For each of 11 point defects in crystals that contain nitrogen, the table gives defect formation energy and gap between filled and empty levels. Values are results of PBE calculations carried out with GPAW.

\begin{tabular}{lrrrr}
\hline
crystal & crystal structure & defect & defect formation energy (eV) & gap between filled and empty levels (eV) \\
\hline
Si2GeN4 & Pm & Si-on-Ge antisite (site 2 of 2), cell of 28 atoms & -2.491 & 3.509 \\
Ge2SiN4 & I-42d & Si-on-Ge antisite, cell of 28 atoms & -2.205 & 2.273 \\
SiGe5N8 & Pm & Si-on-Ge antisite (site 5 of 5), cell of 28 atoms & -2.195 & 2.212 \\
Si5GeN8 & R-3m & Ge-on-Si antisite (6-fold site), cell of 28 atoms & 2.700 & 2.192 \\
AlN & zinc blende & N vacancy, cell of 53 atoms & 2.872 & 0.000 \\
B4PN3 & P-43m & P vacancy, cell of 63 atoms & 3.361 & 0.000 \\
InAlN2 & P3m1 & Cu interstitial, cell of 37 atoms & 3.872 & 0.000 \\
Al3InN4 & Pm & N vacancy (site 3 of 4), cell of 31 atoms & 4.001 & 0.000 \\
AlIn5N6 & P3m1 & In vacancy (site 2 of 5), cell of 35 atoms & 6.046 & 0.000 \\
Ge3Sn3N8 & Pm & Sn vacancy (site 1 of 3), cell of 27 atoms & 7.671 & 0.000 \\
Si3Ge3N8 & R3 & Ge vacancy, cell of 27 atoms & 7.814 & 0.000 \\
\hline
\end{tabular}

The gap between filled and empty levels and the defect formation energy broadly move in opposite directions: a larger gap between filled and empty levels usually comes with a lower defect formation energy. Averaged over the 5 crystals that contain silicon, the defect formation energy is 0.725 eV, against 4.637 eV for the remaining crystals.